The minimum direct gaps of 7 crystals with the wurtzite structure were calculated with HSE06, using Quantum ESPRESSO 7.5, and are given in the table. Geometries come from an earlier relaxation with r2SCAN. Mean atomic mass is not a calculated result. It follows from the formula.

\begin{tabular}{lrr}
\hline
crystal & mean atomic mass (u) & minimum direct gap (eV) \\
\hline
BeO & 12.51 & 9.64 \\
AlP & 28.98 & 3.30 \\
ZnS & 48.72 & 3.31 \\
HgS & 116.33 & 0.29 \\
CdO & 64.20 & 1.05 \\
AlN & 20.49 & 5.62 \\
ZnO & 40.69 & 2.34 \\
\hline
\end{tabular}

Mean atomic mass tends to be lower where minimum direct gap is larger. Compare ZnS and AlP. ZnS has a larger minimum direct gap (3.31 eV vs 3.30 eV), but its mean atomic mass is higher: 48.72 u vs 28.98 u. The largest minimum direct gap belongs to BeO (9.64 eV), the smallest minimum direct gap to HgS (0.29 eV).